### Computed maximum zone-centre phonon frequency without LO shift, minimum optical phonon frequency and band gap in crystals that contain gallium

For this exercise I calculated the maximum zone-centre phonon frequency without LO shift, minimum optical phonon frequency and band gap of 9 crystals that contain gallium with PBE+D3(BJ), running GPAW, and collected the results in the table below.

| crystal | max. phonon at Γ, no LO shift (cm⁻¹) | min. optical phonon at Γ (cm⁻¹) | band gap (eV) |
|---|---|---|---|
| LaGaTe3 (P3m1) | 222 | 26.8 | 0.325 |
| GaIn3Te4 (P3m1) | 240 | 20.4 | 0.152 |
| GaInTeSe (P-3m1) | 251 | 19.2 | 0.000 |
| GaInAs2 (R3m) | 251 | 45.7 | 0.000 |
| GaAs (R-3m) | 278 | 48.0 | 0.206 |
| GaTe (P-6m2) | 286 | 20.6 | 0.218 |
| GaCuS2 (P4/mmm) | 330 | 72.7 | 0.000 |
| NbGaSe2S2 (Pm) | 348 | -85.0 | 0.000 |
| GaS (P-6m2) | 368 | 24.1 | 1.539 |

Band gap does not follow minimum optical phonon frequency here in any way I can make out.

In the table of phonon frequencies, a negative entry stands for an imaginary frequency. When I see one, I take it to mean that the structure is not stable in this form.